The 9 crystals that contain gallium in the table are listed with their Fermi velocity, maximum zone-centre phonon frequency without LO shift, band gap and minimum optical phonon frequency. These were obtained from calculations with PBEsol in the unnamed plane-wave code.

| crystal | structure | mean Fermi velocity (×10⁵ m/s) | max. phonon at Γ, no LO shift (cm⁻¹) | band gap (eV) | min. optical phonon at Γ (cm⁻¹) |
|---|---|---|---|---|---|
| GaInSb2 | Cm | 9.07 | 145.6 | 0.00 | 41.9 |
| GaCuAg | P3m1 | 9.78 | 208.5 | 0.00 | 70.8 |
| TiGa2 | I4/mmm | 4.58 | 225.3 | 0.00 | 102.3 |
| BaAlGa | P-6m2 | 2.88 | 268.6 | 0.00 | 85.5 |
| Ga2PN | P4/mmm | 5.45 | 389.5 | 0.00 | -233.0 |
| GaInAsN | Pmm2 | 5.28 | 442.9 | 0.00 | 77.3 |
| AlGaPN | R3m | 5.42 | 540.2 | 0.00 | 119.6 |
| Ti2GaN | R3m | 3.40 | 615.8 | 0.00 | 121.7 |
| V2GaC | R3m | 3.26 | 723.0 | 0.00 | 124.7 |

The maximum zone-centre phonon frequency without LO shift ranges from 145.6 cm⁻¹ for GaInSb2 to 723.0 cm⁻¹ for V2GaC. In most cases, a crystal whose maximum zone-centre phonon frequency without LO shift is higher also has a higher minimum optical phonon frequency. Compare Ga2PN with GaCuAg: the maximum zone-centre phonon frequency without LO shift is 389.5 cm⁻¹ and 208.5 cm⁻¹, so Ga2PN has the higher maximum zone-centre phonon frequency without LO shift. The minimum optical phonon frequency of Ga2PN (-233.0 cm⁻¹) is nevertheless lower than that of GaCuAg (70.8 cm⁻¹). Mean maximum zone-centre phonon frequency without LO shift: 497.1 cm⁻¹ for the 4 crystals that contain nitrogen, 314.2 cm⁻¹ for the rest.

The band gaps obtained with PBEsol usually fall short of measured band gaps. A negative entry in the phonon table denotes an imaginary frequency. Its presence shows that the structure is not stable in this form.